# Bulk modulus and volume per atom of crystals that contain antimony

We calculated the bulk modulus and volume per atom of 7 crystals that contain antimony with PBEsol. The calculations used SIESTA 5.4.2. The table gives the results. Mean atomic masses are taken from the formula alone.

```
crystal      structure  bulk modulus (GPa)  volume per atom (Å³)  mean atomic mass (u)
Ba2AlSbO6       P4/mmm              149.15                13.008                    52
CsRbSb2O6        Fm-3m              118.35                14.162                    56
Ag3SbTe4         Pm-3m               71.72                25.531                   119
Al2SbAs            R3m               61.21                26.253                    63
SiSb          P6_3/mmc               58.23                26.550                    75
In2SbAs          P-4m2               47.88                31.871                   107
NaSb2      cubic Laves               37.36                30.170                    89
```

The volume per atom largely runs against the bulk modulus. Crystals with a higher bulk modulus mostly show a smaller volume per atom. Compare In2SbAs with NaSb2. The bulk modulus of In2SbAs is higher, at 47.88 GPa against 37.36 GPa. But its volume per atom is larger, at 31.871 Å³ against 30.170 Å³. The volume per atom ranges from 13.008 Å³ for Ba2AlSbO6 to 31.871 Å³ for In2SbAs.